### Crystals of space group I4/mmm that contain carbon: maximum zone-centre phonon frequency without LO shift, density and lattice parameter a

For 7 crystals of space group I4/mmm that contain carbon, the following table gives the maximum zone-centre phonon frequency without LO shift, density and lattice parameter a as calculated with r2SCAN in the unnamed code.

| crystal | max. phonon at Γ, no LO shift (cm⁻¹) | density (g/cm³) | a (Å) |
|---|---|---|---|
| Ta3NbC4 | 619.40 | 12.74 | 4.47 |
| Zr2HfCN2 | 558.21 | 9.08 | 3.25 |
| Ti2VCN2 | 692.44 | 5.54 | 2.96 |
| SrC2 | 1906.87 | 3.24 | 4.10 |
| YC2 | 1680.28 | 4.49 | 3.68 |
| LuC2 | 1666.67 | 8.67 | 3.56 |
| Ge2BC2 | 1570.63 | 4.88 | 3.55 |

On the whole, the maximum zone-centre phonon frequency without LO shift falls as the density rises, with some exceptions. Compared with Zr2HfCN2, Ta3NbC4 has a higher density, 12.74 g/cm³ against 9.08 g/cm³, but a maximum zone-centre phonon frequency without LO shift that is higher, 619.40 cm⁻¹ against 558.21 cm⁻¹. Ta3NbC4 has the highest density in the table, 12.74 g/cm³, and SrC2 has the lowest, 3.24 g/cm³.